GPAW was used with HSE06@PBE to calculate minimum direct gap and electron affinity. The calculations cover 7 sheets that contain hafnium. The table below gives the results. PBE was used for an earlier relaxation of the crystal structures.

```
crystal  minimum direct gap (eV)  electron affinity (eV)
HfSnS4                     1.851                   6.001
Hf2SeS3                    1.883                   4.731
HfPtS4                     2.100                   4.955
ZrHf3S8                    2.231                   4.785
HfSe2                      2.464                   4.575
HfIN                       3.026                   3.635
HfS2                       3.186                   4.727
```

In this table, a larger electron affinity tends to go with a smaller minimum direct gap. The tendency has exceptions. HfPtS4 and Hf2SeS3 are an example of an exception. Although the electron affinity of HfPtS4 is larger, at 4.955 eV against 4.731 eV, its minimum direct gap is larger, at 2.100 eV against 1.883 eV.